Germanium-doped crystals that contain sulfur: computed distance to the site's neighbours and change in volume per atom

We calculated the distance to the site's neighbours and change in volume per atom of 8 germanium-doped crystals that contain sulfur. The method was PBE+D3(BJ), and the program was VASP. The results are in the table.

```
crystal    crystal structure                      defect  mean distance to neighbours (Å)  change in volume (%)
In4Se3S                 P3m1  Ge-doped, cell of 32 atoms                           2.6179                  -0.3
Al4TeSeS2               P3m1  Ge-doped, cell of 32 atoms                           2.6001                  -1.2
Sn2SeS3                 P3m1  Ge-doped, cell of 24 atoms                           2.5306                  -1.7
HfSeS                  P-3m1  Ge-doped, cell of 24 atoms                           2.4822                  -1.1
Al2SeS                   R3m  Ge-doped, cell of 28 atoms                           2.4644                  -1.3
Sb2Te2S                   P1  Ge-doped, cell of 30 atoms                           2.4592                  -1.8
BiSbS2I2              Pmc2_1  Ge-doped, cell of 24 atoms                           2.4158                  -1.2
AlAsSe2S2                P-4  Ge-doped, cell of 24 atoms                           2.3170                  -2.0
```

A larger change in volume per atom generally went with a larger distance to the site's neighbours. This was a tendency, not a strict rule. An exception appeared with Ge-doped BiSbS2I2. Its change in volume per atom of -1.2 % exceeded the -1.7 % of Ge-doped Sn2SeS3. Its distance to the site's neighbours of 2.4158 Å was nonetheless smaller than that of Ge-doped Sn2SeS3, which was 2.5306 Å. The change in volume per atom was largest for Ge-doped In4Se3S (-0.3 %) and smallest for Ge-doped AlAsSe2S2 (-2.0 %).